## Density and lattice parameter a of crystals with the rock-salt structure

For 8 crystals with the rock-salt structure, density and lattice parameter a were calculated with r2SCAN, using the unnamed plane-wave code. The results are tabulated below.

```
crystal  density (g/cm³)  a (Å)
YBi                  7.8  6.323
YAs                  5.5  5.825
ZrS                  5.7  5.224
VB                   5.3  4.269
CaTe                 4.3  6.381
PaC                 12.3  5.087
SrS                  3.6  6.043
YSb                  5.9  6.210
```

Of all entries, PaC shows the highest density (12.3 g/cm³) and SrS the lowest (3.6 g/cm³). Within these crystals, density says little about lattice parameter a.